We report here the ionisation energy and mean nearest-neighbour distance of 15 films with (100) faces, each calculated with PBEsol in the unnamed code.

| crystal | crystal structure | film | ionisation energy (eV) | mean nearest-neighbour distance (Å) |
|---|---|---|---|---|
| K4IrO4(100) | I4/m | 7.8 Å | 1.7 | 2.23 |
| LaCoSi(100) | P4/nmm | 4.0 Å | 3.1 | 2.27 |
| Sr2ZnAsP(100) | Cmc2_1 | 8.4 Å | 3.2 | 2.60 |
| Sr2MgSb2(100) | Cmc2_1 | 9.5 Å | 3.7 | 2.97 |
| PaSbP(100) | – | 9 Å, P at the surface | 4.4 | 2.81 |
| Ga3Bi2P(100) | Imm2 | 8.5 Å | 4.4 | 2.47 |
| Ba2HfSe4(100) | I4/mmm | 10.2 Å | 4.6 | 2.74 |
| GaInAg2Se4(100) | I-4 | 12.0 Å | 5.7 | 2.45 |
| ZrO2(100) | P4_2/nmc | 10.8 Å | 5.8 | 2.03 |
| TiWO5(100) | Pmn2_1 | 3.8 Å | 6.9 | 1.78 |
| HfTiO4(100) | C2/m | 12.1 Å | 7.2 | 1.89 |
| HfO2(100) | Pca2_1 | 5.2 Å | 7.4 | 1.99 |
| BiVO4(100) | I4_1/amd | 3.7 Å | 7.4 | 1.80 |
| HgSO4(100) | Pmn2_1 | 9.8 Å | 7.6 | 1.61 |
| PbO2(100) | Pbcn | 10.1 Å | 7.7 | 2.12 |

A higher ionisation energy mostly goes together with a smaller mean nearest-neighbour distance. One departure from this trend involves Ba2HfSe4(100) and K4IrO4(100): although the ionisation energy of Ba2HfSe4(100) is higher (4.6 eV versus 1.7 eV), its mean nearest-neighbour distance, 2.74 Å, is larger than that of K4IrO4(100), 2.23 Å.